## Comparing formation energy, mean nearest-neighbour distance and density across crystals of space group R3m that contain sulfur

In this section we compare 12 crystals of space group R3m that contain sulfur. With PET-OMAD-S in UPET, we calculate their formation energy, mean nearest-neighbour distance and density, which the table lists. The column for mean atomic mass needs no calculation, since the formula alone determines it.

| crystal | mean atomic mass (u) | formation energy (eV/atom) | mean nearest-neighbour distance (Å) | density (g/cm³) |
|---|---|---|---|---|
| ZnS | 48.72 | −0.8287 | 2.32 | 4.21 |
| CuSbS2 | 62.36 | −0.0593 | 2.33 | 4.87 |
| Zn4TeSeS2 | 66.53 | −0.6365 | 2.38 | 5.01 |
| PtSn3SeS7 | 71.22 | −0.4274 | 2.47 | 5.18 |
| In2SiS | 72.45 | −0.0851 | 2.57 | 4.43 |
| Cd3PbS4 | 84.08 | −0.5361 | 2.56 | 5.20 |
| GeSnTeS | 87.75 | −0.2605 | 2.79 | 5.79 |
| BePbTeS | 93.97 | −0.4527 | 2.36 | 6.96 |
| GePbSeS | 97.72 | −0.3784 | 2.78 | 6.87 |
| CdPbTeS | 119.82 | −0.4017 | 2.87 | 7.62 |
| SnPb4TeS4 | 120.33 | −0.4881 | 2.96 | 7.48 |
| CdPb3Se3S | 125.37 | −0.5194 | 2.93 | 7.97 |

The largest mean nearest-neighbour distance we find is that of SnPb4TeS4, 2.96 Å, and the smallest mean nearest-neighbour distance is that of ZnS, 2.32 Å. The mean atomic mass and the mean nearest-neighbour distance mostly rise together: a higher mean atomic mass usually comes with a larger mean nearest-neighbour distance. The trend breaks for BePbTeS and In2SiS. Although the mean atomic mass of BePbTeS is higher (93.97 u, compared with 72.45 u for In2SiS), the mean nearest-neighbour distance of BePbTeS is smaller (2.36 Å, compared with 2.57 Å).

Some of these crystals exist only on paper, and calculations like these do not reveal whether all of them can be made.